We ran PBEsol calculations in GPAW for 16 crystals of space group P3m1. The table shows the resulting volume per atom, formation energy and density. The column with mean atomic mass needs no calculation. The formula fixes it.

| crystal | volume per atom (Å³) | mean atomic mass (u) | formation energy (eV/atom) | density (g/cm³) |
|---|---|---|---|---|
| Mg3SeS2 | 23.7 | 36.0 | −1.3472 | 2.52 |
| KNa5Sb2 | 30.8 | 49.7 | −0.4200 | 2.68 |
| K10Au2AsP3 | 32.0 | 59.5 | −0.3902 | 3.09 |
| Si11Pb | 21.3 | 43.0 | 0.1197 | 3.35 |
| MgZnPI | 27.8 | 61.9 | −0.4547 | 3.70 |
| Mn2SeS | 22.9 | 55.2 | −0.2175 | 4.00 |
| NaSbTe2 | 38.0 | 100.0 | −0.2685 | 4.37 |
| SiPbP2 | 26.1 | 74.3 | 0.0506 | 4.72 |
| CaInAs | 26.6 | 76.6 | −0.6557 | 4.77 |
| In3SbP2 | 28.1 | 88.0 | −0.1276 | 5.20 |
| Ga2InAs3 | 24.7 | 79.8 | −0.2523 | 5.37 |
| SiSn2C | 19.2 | 69.4 | 0.5037 | 6.01 |
| Zr3Al2MoN2 | 15.2 | 56.5 | −0.9841 | 6.16 |
| In4SbAsN2 | 22.3 | 85.5 | 0.2002 | 6.36 |
| AlIn3Bi4 | 36.2 | 150.9 | 0.0811 | 6.91 |
| PtRhMo2 | 14.9 | 122.5 | 0.0095 | 13.69 |

In most cases, the crystal with the higher density also has the higher mean atomic mass. Compare Zr3Al2MoN2 and NaSbTe2. Zr3Al2MoN2 has a higher density (6.16 g/cm³, against 4.37 g/cm³ for NaSbTe2), but a lower mean atomic mass (56.5 u, against 100.0 u). The volume per atom of NaSbTe2 is 38.0 Å³, and that of Zr3Al2MoN2 is 15.2 Å³. This is why NaSbTe2 is less dense despite its heavier atoms. Density is mean atomic mass divided by volume per atom. Across the table, the density ranges from 2.52 g/cm³ for Mg3SeS2 to 13.69 g/cm³ for PtRhMo2.